### Results for crystals that contain aluminium: bulk modulus and estimated Vickers hardness

This table holds bulk modulus and estimated Vickers hardness for 7 crystals that contain aluminium. The values come from r2SCAN+D4 calculations run in VASP 6.6.1.

```
crystal,bulk modulus (GPa),estimated Vickers hardness (GPa)
AlN (zinc blende),215.58,20.32
AlB2AsP2 (I-4m2),127.78,14.77
AlP (zinc blende),92.84,7.87
GaAlAs2 (P3m1),76.96,6.82
AlGaIn2As2P2 (Pmm2),73.18,5.89
AlGaIn2As4 (Pmm2),67.95,5.53
GaAlSb2 (P3m1),56.38,4.95
```

Every crystal holds the same position whether the table is sorted by estimated Vickers hardness or by bulk modulus. The highest estimated Vickers hardness in the table belongs to AlN, at 20.32 GPa. At the other end is GaAlSb2, with 4.95 GPa.